# Calculated band gap and effective electron mass of crystals that contain magnesium

The table below lists the band gap and effective electron mass of 15 crystals that contain magnesium, and every value in it was calculated with SCAN in VASP. It is important to know that the atomic positions and cell shapes came from an earlier relaxation with PBE.

| crystal | structure | band gap (eV) | electron mass (mₑ) |
|---|---|---|---|
| MgMnSe2 | P-3m1 | 1.2 | 0.7 |
| Mg2HfTiO6 | Pmm2 | 3.2 | 0.5 |
| MgGeN2 | R-3m | 2.7 | 0.4 |
| Mg8ZnCdO10 | C2/m | 3.2 | 0.3 |
| MgSnO2 | Imma | 2.2 | 0.3 |
| Mg6ZnSnSe8 | C2/m | 0.6 | 0.3 |
| Mg2ZrSnO6 | P4/mmm | 1.2 | 0.3 |
| MgMnO2 | Cm | 0.9 | 0.3 |
| Mg2Zn2CdO5 | R3m | 1.0 | 0.3 |
| Mg2PCl | R3m | 0.6 | 0.3 |
| MgPb2SeS2 | Immm | 0.8 | 0.2 |
| Mg4TeSe3 | P-43m | 2.6 | 0.2 |
| Mg6ZnCdSe8 | C2/m | 1.0 | 0.2 |
| MgSe | P6_3mc | 3.2 | 0.2 |
| MgZnTe2 | P-4m2 | 1.9 | 0.1 |

If we compare the band gap with the effective electron mass, no clear pattern appears in these data.